Crystals that contain arsenic: elastic constant C11, elastic constant C12 and estimated Vickers hardness

This table lists the elastic constant C11, elastic constant C12 and estimated Vickers hardness of 10 crystals that contain arsenic. All values were calculated with r2SCAN in the unnamed code.

<table>
<tr><th>crystal</th><th>structure</th><th>C11 (GPa)</th><th>C12 (GPa)</th><th>estimated Vickers hardness (GPa)</th></tr>
<tr><td>In6SbAs5</td><td>P3m1</td><td>94.1</td><td>38</td><td>4.0</td></tr>
<tr><td>Al3AsPN</td><td>P3m1</td><td>149.7</td><td>76</td><td>6.8</td></tr>
<tr><td>Al5AsN4</td><td>I-4</td><td>268.8</td><td>96</td><td>14.8</td></tr>
<tr><td>In4SbAs2P</td><td>P3m1</td><td>91.6</td><td>41</td><td>4.0</td></tr>
<tr><td>In2AsN</td><td>P-4m2</td><td>143.3</td><td>59</td><td>5.1</td></tr>
<tr><td>In5As2P3</td><td>I-4m2</td><td>113.7</td><td>28</td><td>4.8</td></tr>
<tr><td>Al5GaAs6</td><td>P31m</td><td>140.2</td><td>50</td><td>6.7</td></tr>
<tr><td>Ga3InAs4</td><td>P3m1</td><td>124.0</td><td>43</td><td>6.1</td></tr>
<tr><td>Al4SbAs2P</td><td>P3m1</td><td>131.9</td><td>47</td><td>6.2</td></tr>
<tr><td>InAs</td><td>wurtzite</td><td>97.7</td><td>42</td><td>4.3</td></tr>
</table>

As a rule, the estimated Vickers hardness is higher where the elastic constant C11 is higher. This is a tendency, not a strict law. In2AsN and Al4SbAs2P are an example where the tendency fails: the elastic constant C11 of In2AsN is higher (143.3 GPa against 131.9 GPa), and still its estimated Vickers hardness, 5.1 GPa, is lower than the 6.2 GPa found for Al4SbAs2P. The mean estimated Vickers hardness is 4.7 GPa among the 6 crystals that contain indium and 8.6 GPa among the others.